**Films with (001) faces: calculated surface energy and mean nearest-neighbour distance**

For 10 films with (001) faces, we calculated the surface energy and mean nearest-neighbour distance with MACE-MPA-0, using MACE 0.3.16, and the results are collected in the table below.

| crystal | crystal structure | film | surface energy (J/m²) | mean nearest-neighbour distance (Å) |
|---|---|---|---|---|
| ZnSnO3(001) | C2/m | 12.0 Å | 0.610 | 1.977 |
| Ag2SeO4(001) | Fddd | 6.3 Å | 0.293 | 1.867 |
| Ti2N(001) | rutile | 6.0 Å | 2.550 | 1.978 |
| FeSi(001) | P2_13 | 11.2 Å | 2.085 | 2.291 |
| YNbO4(001) | P2/c | 10.5 Å | 0.839 | 1.973 |
| ThN(001) | rock salt | 12.8 Å | 1.041 | 2.477 |
| RhSbS(001) | P2_13 | 12.0 Å | 0.857 | 2.450 |
| MnAl12(001) | Im-3 | 11.1 Å | 1.116 | 2.626 |
| NaScSi2O6(001) | C2/c | 5.1 Å | 1.293 | 1.728 |
| TaNO(001) | P2_1/c | 10.2 Å | 1.398 | 1.975 |

The data give no clear sign that the surface energy depends on the mean nearest-neighbour distance in this set. With an almost equal mean nearest-neighbour distance, 1.978 Å for Ti2N(001) and 1.975 Å for TaNO(001), the two crystals still differ clearly in their surface energy: 2.550 J/m² against 1.398 J/m².